**Debye temperature, bulk modulus and shear modulus in crystals that contain ruthenium, computed values**

Calculated values only: Debye temperature, bulk modulus and shear modulus of 6 crystals that contain ruthenium, obtained with VASP at the RPBE level.

```
crystal           elastic Debye temperature (K)  bulk modulus (GPa)  shear modulus (GPa)
RuSi (CsCl type)                          501.5               248.7                103.8
TiRu (CsCl type)                          477.1               204.6                104.0
RuGe (CsCl type)                          355.6               201.5                 67.1
AlRu (CsCl type)                          508.1               196.5                104.2
RuAs2 (Pnnm)                              454.6               142.3                102.2
RuSb2 (Pnnm)                              346.5               109.6                 75.1
```

In general, shear modulus and Debye temperature go up together here, with a few departures. TiRu and RuSi go against this: TiRu has the higher shear modulus (104.0 GPa against 103.8 GPa), yet its Debye temperature is lower, 477.1 K against 501.5 K. Between RuSb2 (346.5 K) and AlRu (508.1 K) lies the whole spread of Debye temperature in this table.